## Calculated minimum direct gaps of crystals that contain germanium

For 13 crystals that contain germanium, the minimum direct gaps were computed with LDA, using ABINIT. The results are given in the table. The crystal structures had been relaxed with r2SCAN before these calculations. The mean atomic mass is included for reference. It is fixed by the formula, not computed.

| crystal | mean atomic mass (u) | minimum direct gap (eV) |
|---|---|---|
| SiGe4SnN8 (Pm) | 39 | 1.9 |
| Ge3SnO8 (P2/m) | 39 | 1.2 |
| GeO2 (P6_222) | 35 | 3.2 |
| GeC (P6_3mc) | 42 | 3.1 |
| CsGeBr3 (cubic perovskite) | 89 | 0.5 |
| SiGeSn2Se4S4 (C2) | 65 | 1.7 |
| CsGeI3 (cubic perovskite) | 117 | 0.5 |
| ZrGeSn2Se4S4 (C2) | 70 | 1.2 |
| SiGeSn2O8 (R3m) | 39 | 2.4 |
| Mg4SiGeO8 (F-43m) | 23 | 4.0 |
| MgGeN2 (R-3m) | 31 | 2.8 |
| TiSi2GeO8 (P-1) | 25 | 1.6 |
| SiGeO4 (P321) | 27 | 3.9 |

Crystals with a larger minimum direct gap mostly have a lower mean atomic mass, though this is a tendency and not a strict rule. Compare GeC with TiSi2GeO8. Although GeC has the larger minimum direct gap (3.1 eV versus 1.6 eV), its mean atomic mass of 42 u is higher than the 25 u of TiSi2GeO8. The mean minimum direct gap is 2.7 eV for the 6 crystals that contain oxygen and 1.7 eV for all others.